### Crystals of space group Fm-3m: effective hole mass, band gap and mean nearest-neighbour distance

Listed here are effective hole mass, band gap and mean nearest-neighbour distance for 7 crystals of space group Fm-3m. They were obtained from calculations with Quantum ESPRESSO at the PBEsol level.

```
crystal    hole mass (mₑ)  band gap (eV)  mean nearest-neighbour distance (Å)
Cs2YAgCl6            0.84           3.70                               2.8390
Rb2KBiF6             1.89           4.73                               2.4937
BiF3                 1.69           4.10                               2.4668
Cs2RbInF6            1.77           5.43                               2.3858
Rb2KAsF6             1.93           4.51                               2.3294
Ba2YNbO6             1.38           3.04                               2.2099
ZrTiPb2O6            0.44           2.36                               2.1417
```

The largest band gap in the table belongs to Cs2RbInF6 (5.43 eV), the smallest to ZrTiPb2O6 (2.36 eV). The band gap and the effective hole mass broadly rise together: a larger band gap usually comes with a larger effective hole mass. The tendency does not hold for Cs2RbInF6 compared with Rb2KAsF6. With a larger band gap (5.43 eV, against 4.51 eV for Rb2KAsF6), Cs2RbInF6 has a smaller effective hole mass, 1.77 mₑ against 1.93 mₑ. Averaged over the 4 crystals that contain fluorine, the band gap is 4.69 eV, against 3.03 eV for the remaining crystals. Measured band gaps are usually larger than those from PBEsol.